Calculated density and mean nearest-neighbour distance of crystals of space group Pmmn

With VASP, the density and mean nearest-neighbour distance were computed at the r2SCAN level for 11 crystals of space group Pmmn, which are collected in the following table.

\begin{tabular}{lrr}
\hline
crystal & density (g/cm³) & mean nearest-neighbour distance (Å) \\
\hline
Ni3Mo & 9.770 & 2.48 \\
Al4CuIr & 6.162 & 2.51 \\
ZrHfO4 & 8.309 & 2.06 \\
ZrHfN2 & 10.482 & 2.26 \\
Au3Pd & 17.127 & 2.83 \\
TaNbC2 & 11.034 & 2.22 \\
Cs3CuGe4 & 4.391 & 2.92 \\
RbNaO2 & 3.366 & 2.06 \\
MgCu2O3 & 5.561 & 1.94 \\
Al5Cu & 3.632 & 2.68 \\
ReB2 & 12.536 & 1.94 \\
\hline
\end{tabular}

At the upper end of the range of density lies Au3Pd with 17.127 g/cm³. At the lower end lies RbNaO2 with 3.366 g/cm³. No clear relation between the density and the mean nearest-neighbour distance is seen in this table. A mean density of 4.936 g/cm³ is obtained for the 4 crystals that contain copper, compared with 10.375 g/cm³ for the others.